Table of Debye temperature, maximum zone-centre phonon frequency without LO shift, elastic constant C44 and bulk modulus for crystals that contain zinc

I ran PET-MAD-S 1.6 calculations in UPET for 17 crystals that contain zinc. The table gives their Debye temperature, maximum zone-centre phonon frequency without LO shift, elastic constant C44 and bulk modulus.

```
crystal,elastic Debye temperature (K),"max. phonon at Γ, no LO shift (cm⁻¹)",C44 (GPa),bulk modulus (GPa)
ScZn3B (Pm-3m),155.7,507,8.81,91.39
NaZn3Al (P6/mmm),256.1,320,10.14,56.89
ZnHg4S5 (R3m),172.5,317,14.57,57.06
ZnHgTeS (R3m),191.1,288,15.47,50.35
Zn3Cd5SeS7 (R3m),240.7,337,16.70,62.18
ZnHgSeS (P3m1),204.5,306,17.01,57.10
Zn2Cd2SeS3 (P3m1),252.4,333,18.74,62.08
Zn4CdTe2S3 (R3m),260.8,328,21.49,58.26
MgZn6HgS8 (P3m1),303.1,404,21.93,69.35
Zn5Te3Se2 (R3m),245.5,226,24.05,51.46
Zn6Se5S (P3m1),284.6,315,24.74,62.75
Zn5TeS4 (R3m),317.7,336,28.28,67.41
ZnGeTe2 (R-3m),247.4,177,31.82,52.63
Zn2BeSeS2 (P3m1),379.1,604,35.00,74.66
ZnO (zinc blende),387.8,390,67.17,147.35
ZnSiN2 (P3m1),702.3,1021,83.62,184.59
ZnO (rock salt),514.3,256,95.59,178.03
```

Crystals with a higher elastic constant C44 mostly have a higher Debye temperature as well. It is a tendency, not a strict rule. ZnHgSeS is one case that doesn't fit. Its elastic constant C44 of 17.01 GPa is higher than the 10.14 GPa of NaZn3Al. Its Debye temperature of 204.5 K is lower than the 256.1 K of NaZn3Al.

For the 10 crystals that contain sulfur, I get a mean elastic constant C44 of 21.39 GPa. The remaining ones give 45.89 GPa. ZnO (rock salt) comes out with the highest elastic constant C44, 95.59 GPa. At the other end is ScZn3B, with 8.81 GPa.